Below are the elastic constant C13 and formation energy of 13 crystals of space group I4/mmm, as calculated using PBEsol in VASP.

| crystal | C13 (GPa) | formation energy (eV/atom) |
|---|---|---|
| Sc4InN5 | 117 | -1.62 |
| BaBe2P2 | 42 | -0.76 |
| Sn4PbTe4Se | 5 | -0.33 |
| Sr2ZnP2 | 7 | -0.84 |
| K2MgF4 | 28 | -3.16 |
| Mg2ZnN2 | 47 | -0.57 |
| SrLi2Ga2 | 19 | -0.30 |
| YCo2Si2 | 108 | -0.90 |
| Cr2Tl | 142 | 0.56 |
| Sb2SeO2 | 50 | -0.97 |
| K2CaH4 | 10 | -0.34 |
| SrCu2Ge2 | 56 | -0.41 |
| Al2InN3 | 153 | -0.67 |

Cr2Tl shows the highest formation energy in the table, at 0.56 eV/atom, whilst K2MgF4 shows the lowest, at -3.16 eV/atom. Comparing formation energy with elastic constant C13 across the table shows no obvious pattern.